Films with (101) faces: maximum atomic spin moment, density of states near the Fermi level, mean nearest-neighbour distance and work function

The table lists the maximum atomic spin moment, density of states near the Fermi level, mean nearest-neighbour distance and work function of 14 films with (101) faces, calculated with PBE in GPAW 26.7.0.

| crystal | crystal structure | film | max. spin moment of an atom (μB) | DOS within 0.2 eV of the Fermi level (states/eV per atom) | mean nearest-neighbour distance (Å) | work function (eV) |
|---|---|---|---|---|---|---|
| CsMn2P2(101) | I4/mmm | 11.1 Å | 2.9 | 0.56 | 2.51 | 3.692 |
| KFe2As2(101) | I4/mmm | 7.2 Å | 2.2 | 0.69 | 2.53 | 3.917 |
| SrCo2As2(101) | I4/mmm | 7.5 Å | 0.0 | 0.57 | 2.46 | 3.972 |
| CrSb2(101) | I4/mcm | 4.3 Å | 3.4 | 0.63 | 2.92 | 3.987 |
| Mn2GaSn(101) | – | 9 Å, Sn at the surface | 2.6 | 0.63 | 2.62 | 4.069 |
| SrFe2BiAs(101) | – | 8 Å, Bi at the surface | 2.3 | 0.81 | 2.57 | 4.199 |
| LaCo2As2(101) | I4/mmm | 11.4 Å | 0.8 | 0.67 | 2.44 | 4.424 |
| CaCo2As2(101) | I4/mmm | 7.5 Å | 0.0 | 0.62 | 2.41 | 4.429 |
| MnGa(101) | – | 9 Å, Ga at the surface | 3.0 | 0.68 | 2.63 | 4.518 |
| Mn2GaHg(101) | – | 9 Å, Hg at the surface | 3.3 | 0.78 | 2.64 | 4.532 |
| Mn2AlGa(101) | – | 9 Å, Al at the surface | 2.9 | 0.74 | 2.62 | 4.585 |
| LaMn2Si2(101) | I4/mmm | 3.8 Å | 2.9 | 0.82 | 2.50 | 4.628 |
| Co2B(101) | I4/mcm | 6.5 Å | 1.3 | 1.21 | 2.05 | 4.670 |
| Ga2NiSe4(101) | I-42m | 14.8 Å | 1.1 | 0.47 | 2.38 | 5.389 |

The 4 crystals that contain cobalt have a mean maximum atomic spin moment of 0.5 μB. For the others, the mean is 2.7 μB. Crystals with a larger maximum atomic spin moment tend to have a larger mean nearest-neighbour distance as well. Co2B(101) has a larger maximum atomic spin moment than SrCo2As2(101), 1.3 μB against 0.0 μB, but a smaller mean nearest-neighbour distance, 2.05 Å against 2.46 Å. This runs against the trend. LaMn2Si2(101) versus SrFe2BiAs(101) is a further counterexample: the maximum atomic spin moment is larger for LaMn2Si2(101) (2.9 μB against 2.3 μB), whereas the mean nearest-neighbour distance is smaller for LaMn2Si2(101) (2.50 Å against 2.57 Å).